## Static permittivity, mean nearest-neighbour distance and birefringence for a set of crystals of space group I-4m2

The following values of static permittivity, mean nearest-neighbour distance and birefringence were computed for 12 crystals of space group I-4m2. All calculations were performed with PBE in VASP.

| crystal | static relative permittivity | mean nearest-neighbour distance (Å) | birefringence, extraordinary less ordinary index |
|---|---|---|---|
| TaNbB2O8 | 17 | 1.58 | -0.01 |
| Al2Ga3N5 | 10 | 1.94 | -0.01 |
| Mg3Se2S | 7 | 2.54 | 0.00 |
| ZrGeO4 | 14 | 1.95 | 0.02 |
| ZrHfSi2O8 | 13 | 1.72 | 0.06 |
| ZrSiO4 | 36 | 1.85 | 0.06 |
| ScNbSi2O8 | 16 | 1.71 | 0.07 |
| LaNbSi2O8 | 20 | 1.76 | 0.09 |
| YNbSi2O8 | 15 | 1.73 | 0.10 |
| HfTiGe2O8 | 25 | 1.81 | 0.11 |
| ZrTiSiSnO8 | 54 | 1.85 | 0.14 |
| LaScAs2O8 | 21 | 1.83 | 0.17 |

On the whole, a higher static permittivity is accompanied by a higher birefringence, though some exceptions occur. If TaNbB2O8 is compared with ZrHfSi2O8, the tendency is seen to be reversed. The static permittivity of TaNbB2O8 (17) is higher than that of ZrHfSi2O8 (13), whereas its birefringence (-0.01) is lower than that of ZrHfSi2O8 (0.06). The highest static permittivity in the table is found for ZrTiSiSnO8, at 54, and the lowest static permittivity for Mg3Se2S, at 7. These calculations say nothing about whether each crystal can be made. Some of the crystals considered exist only on paper.